Crystals that contain molybdenum compared by volume per atom and density

For this exercise we calculated the volume per atom and density of 10 crystals that contain molybdenum with EAM, using LAMMPS 22 Jul 2025, and collected the results in the table. Mind that the mean atomic mass was not calculated in the same sense as the other columns: it is fixed by the chemical formula.

| crystal | structure | volume per atom (Å³) | mean atomic mass (u) | density (g/cm³) |
|---|---|---|---|---|
| Zr4Fe3Mo5 | C2/m | 16.4 | 84.3 | 8.518 |
| TiMo3 | Fm-3m | 16.0 | 83.9 | 8.687 |
| CoNiCuMo | I-4m2 | 12.3 | 69.3 | 9.354 |
| TiMo7 | Cmmm | 15.8 | 89.9 | 9.435 |
| FeMo2 | CdI2 type | 14.4 | 82.6 | 9.540 |
| Ta2Mo3 | Fmmm | 16.5 | 129.9 | 13.103 |
| Pd5Pt3Mo4 | C2 | 15.5 | 125.1 | 13.359 |
| TaMo | I4_1/amd | 16.6 | 138.4 | 13.820 |
| Ta5W4Mo | P4/mmm | 16.8 | 173.6 | 17.200 |
| W4Mo | C2/m | 15.9 | 166.3 | 17.400 |

Of the crystals in the table, Ta5W4Mo has the largest volume per atom, 16.8 Å³, and CoNiCuMo has the smallest, 12.3 Å³. Compare the mean atomic mass with the volume per atom: where one is higher, the other is usually larger too. Compare Pd5Pt3Mo4 with TiMo3. Although Pd5Pt3Mo4 has the higher mean atomic mass of the two (125.1 u against 83.9 u), its volume per atom of 15.5 Å³ is smaller than the 16.0 Å³ of TiMo3. The 3 crystals that contain tantalum have a mean volume per atom of 16.6 Å³, the others one of 15.2 Å³.